Take 9 crystals of space group Amm2. Their minimum optical phonon frequency, mean nearest-neighbour distance and maximum zone-centre phonon frequency without LO shift were worked out with PET-MAD-S 1.6 in UPET, and that is what the table shows.

\begin{tabular}{lrrr}
\hline
crystal & min. optical phonon at Γ (cm⁻¹) & mean nearest-neighbour distance (Å) & max. phonon at Γ, no LO shift (cm⁻¹) \\
\hline
Sc2InB3N6 & -572.20 & 1.58 & 1403.56 \\
Ta3NbO10 & 44.57 & 1.87 & 998.66 \\
Sc2AlIn3N6 & -223.63 & 2.17 & 629.92 \\
Y2AlIn3N6 & -293.99 & 2.18 & 654.57 \\
SiGe7 & 60.92 & 2.43 & 378.10 \\
Al4SbAs3 & 57.61 & 2.49 & 369.89 \\
TiNbSi4 & 155.35 & 2.50 & 458.64 \\
MgHg3S4 & 12.80 & 2.51 & 331.04 \\
HfTi8 & 69.51 & 2.72 & 230.07 \\
\hline
\end{tabular}

TiNbSi4 comes out with the highest minimum optical phonon frequency in the table, 155.35 cm⁻¹, while Sc2InB3N6 has the lowest, -572.20 cm⁻¹. The minimum optical phonon frequency and the mean nearest-neighbour distance go the same way on the whole, in that the higher the one, the larger the other, as a rule rather than without fail. An exception is SiGe7: its minimum optical phonon frequency is higher than that of MgHg3S4 (60.92 cm⁻¹ against 12.80 cm⁻¹), yet its mean nearest-neighbour distance is smaller (2.43 Å against 2.51 Å). The way these tables are set up, imaginary phonon frequencies appear as negative values, so a single negative entry is enough to say the structure isn't stable in this form.